Calculated density, formation energy, minimum direct gap and mean nearest-neighbour distance of crystals that contain titanium

Take 14 crystals that contain titanium. Their density, formation energy, minimum direct gap and mean nearest-neighbour distance, as listed below, were obtained from PBEsol calculations in VASP.

| crystal | structure | density (g/cm³) | formation energy (eV/atom) | minimum direct gap (eV) | mean nearest-neighbour distance (Å) |
|---|---|---|---|---|---|
| Zr2HfTiO8 | I-42m | 6.859 | -3.4690 | 3.54 | 1.979 |
| Hf2TiO6 | Immm | 9.158 | -3.3609 | 1.67 | 2.112 |
| Ba3HfTi2O9 | P4mm | 6.939 | -3.2965 | 1.91 | 2.162 |
| SrCaZrTiO6 | Pmm2 | 4.607 | -3.2838 | 2.81 | 2.032 |
| Sr2TiGeO6 | Fm-3m | 5.706 | -2.8529 | 2.78 | 2.068 |
| HfTiGe2O8 | Immm | 6.623 | -2.5506 | 1.46 | 1.928 |
| TiSi2SnO8 | P-4m2 | 2.259 | -2.5008 | 3.60 | 1.658 |
| TiGeO4 | P312 | 2.386 | -2.3553 | 4.08 | 1.753 |
| TiGe2O6 | C222 | 3.015 | -2.1216 | 4.17 | 1.747 |
| TiSnPb2O6 | Amm2 | 8.579 | -1.9456 | 2.20 | 2.045 |
| TiC2O6 | C2 | 3.147 | -1.7219 | 3.43 | 1.421 |
| MgTiSb2S6 | R3 | 3.913 | -0.7905 | 0.81 | 2.476 |
| MgTiAs2S6 | R3 | 3.341 | -0.7017 | 1.08 | 2.370 |
| TiCdAs2 | R3m | 5.150 | -0.1206 | 0.79 | 2.462 |

TiGe2O6 has the largest minimum direct gap here, 4.17 eV. TiCdAs2 has the smallest, 0.79 eV. Put the minimum direct gap next to the mean nearest-neighbour distance. Where the minimum direct gap is larger, the mean nearest-neighbour distance is mostly smaller. Not every pair follows this. For Sr2TiGeO6, the minimum direct gap is 2.78 eV, above the 1.46 eV of HfTiGe2O8. But the mean nearest-neighbour distance of Sr2TiGeO6 is 2.068 Å, which is larger than the 1.928 Å of HfTiGe2O8.